# Computed density of states near the Fermi level and Fermi velocity of crystals of two elements

We calculated the density of states near the Fermi level and Fermi velocity of 9 crystals of two elements with r2SCAN in VASP, and the table collects the results. The structures used here had first been relaxed with PBEsol. The mean atomic mass needs no calculation beyond the formula itself.

```
crystal   structure  DOS within 0.2 eV of the Fermi level (states/eV per atom)  mean Fermi velocity (×10⁵ m/s)  mean atomic mass (u)
CuIr        WC type                                                        1.1                            3.19                127.88
NiIr          P-3m1                                                        1.1                            3.28                125.46
CuPt      CsCl type                                                        1.0                            3.33                129.31
Hf2Hg        I4/mmm                                                        0.7                            3.99                185.86
PtW3     Cu3Au type                                                        0.7                            6.64                186.65
ReW3           R-3m                                                        0.6                            6.95                184.43
SbTe      rock salt                                                        0.6                           13.88                124.68
Co2Cu         P-3m1                                                        0.5                            4.99                 60.47
Sr2N           R-3m                                                        0.3                            5.06                 63.08
```

A higher Fermi velocity tends to go with a lower density of states near the Fermi level in this table. SbTe and Sr2N go against this tendency: SbTe has the higher Fermi velocity (13.88 ×10⁵ m/s against 5.06 ×10⁵ m/s), yet its density of states near the Fermi level, 0.6 states/eV per atom, is higher than that of Sr2N, 0.3 states/eV per atom.